# Data set of germanium-doped crystals: maximum gap near the Fermi level and distance to the site's neighbours

Here you will find 12 germanium-doped crystals, each with its maximum gap near the Fermi level and distance to the site's neighbours. None of these values are measured. They come from PBEsol calculations run in the unnamed code.

| crystal | crystal structure | defect | max. gap near the Fermi level (eV) | mean distance to neighbours (Å) |
|---|---|---|---|---|
| SiO2 | C2/c | Ge-doped, cell of 24 atoms | 4.971 | 1.736 |
| Al2O3 | C2/m | Ge-doped, cell of 60 atoms | 2.982 | 1.886 |
| Sc2AlGaN4 | I-4 | Ge-doped, cell of 32 atoms | 2.722 | 1.887 |
| B | R-3m | Ge-doped, cell of 48 atoms | 0.930 | 2.011 |
| KInP2S7 | C2 | Ge-doped, cell of 33 atoms | 1.868 | 2.229 |
| AlN | wurtzite | Ge-doped, cell of 48 atoms | 2.081 | 2.281 |
| ZnSiP2 | I-42d | Ge-doped, cell of 32 atoms | 1.159 | 2.322 |
| AlCuS2 | I-42d | Ge-doped, cell of 32 atoms | 0.724 | 2.409 |
| Ga7InP8 | I-4m2 | Ge-doped, cell of 32 atoms | 1.004 | 2.426 |
| Ga2AsP | Cm | Ge-doped, +2% biaxial strain in the (010) plane, cell of 32 atoms | 0.470 | 2.466 |
| AlGaInSb3 | Cm | Ge-doped, cell of 36 atoms | 0.264 | 2.537 |
| AlSb | zinc blende | Ge-doped, cell of 54 atoms | 0.275 | 2.715 |

Across the table, a larger maximum gap near the Fermi level tends to go with a smaller distance to the site's neighbours. Compare Ge-doped AlN with Ge-doped B. Although Ge-doped AlN has the larger maximum gap near the Fermi level (2.081 eV, against 0.930 eV), its distance to the site's neighbours of 2.281 Å is larger than the 2.011 Å of Ge-doped B. The maximum gap near the Fermi level ranges from 0.264 eV for Ge-doped AlGaInSb3 to 4.971 eV for Ge-doped SiO2.